Here we present volume per atom and birefringence for 19 crystals that contain chlorine, all calculated with PBE+D3(BJ) in Quantum ESPRESSO.

| crystal | structure | volume per atom (Å³) | birefringence, extraordinary less ordinary index |
|---|---|---|---|
| BiClO | P4/nmm | 18.6 | -0.274 |
| SrHCl | P4/nmm | 19.0 | -0.001 |
| ZnCl2 | R-3m | 21.2 | -0.195 |
| NaCl | rock salt | 21.8 | 0.000 |
| MgCl2 | CdI2 type | 22.1 | -0.080 |
| MgCl2 | R-3m | 22.2 | -0.080 |
| CdCl2 | fluorite | 23.0 | 0.000 |
| Mg2CdCl6 | P-31m | 23.2 | -0.118 |
| MgCd2Cl6 | P-31m | 24.1 | -0.150 |
| CdCl2 | CdI2 type | 25.0 | -0.170 |
| CdCl2 | P6_3mc | 25.0 | -0.174 |
| CdCl2 | R-3m | 25.1 | -0.174 |
| BaCl2 | P-62m | 28.8 | -0.024 |
| KCl | rock salt | 30.4 | 0.000 |
| BiCl3 | P-31m | 31.2 | -0.265 |
| BaCl2 | fluorite | 32.2 | 0.000 |
| BaCl2 | CdI2 type | 35.0 | -0.118 |
| BiSbI3Cl3 | P3 | 36.0 | -0.425 |
| CsCl | rock salt | 42.2 | 0.000 |

The mean birefringence comes to -0.321 across the 3 crystals that contain bismuth, and to -0.080 across the others. In this table, the birefringence and the volume per atom show no clear relation.